8 crystals that contain indium with their band gaps, calculated with LAK in VASP. Geometries come from a relaxation with PBEsol. The mean atomic mass is not a calculated result. It follows from the formula.

```
crystal       structure  mean atomic mass (u)  band gap (eV)
ScInN2           P4/mmm                    47           1.35
AlInP2           Pmc2_1                    51           2.20
Al3InAs2P2   I2_12_12_1                    51           2.00
GaIn3Cd2O8         R-3m                    55           1.82
InCuAgRh           Pmmm                    97           0.00
In2CuAg            Pmm2                   100           0.00
In5Ni2AuPd2          Pm                   110           0.00
In8Sb7As           Fmm2                   115           0.35
```

Where mean atomic mass is higher, band gap is mostly smaller. Against the trend, In8Sb7As has a higher mean atomic mass than InCuAgRh, 115 u against 97 u, while its band gap of 0.35 eV is larger than the 0.00 eV of InCuAgRh. These calculations do not show whether all of these crystals can be made. Some exist only on paper.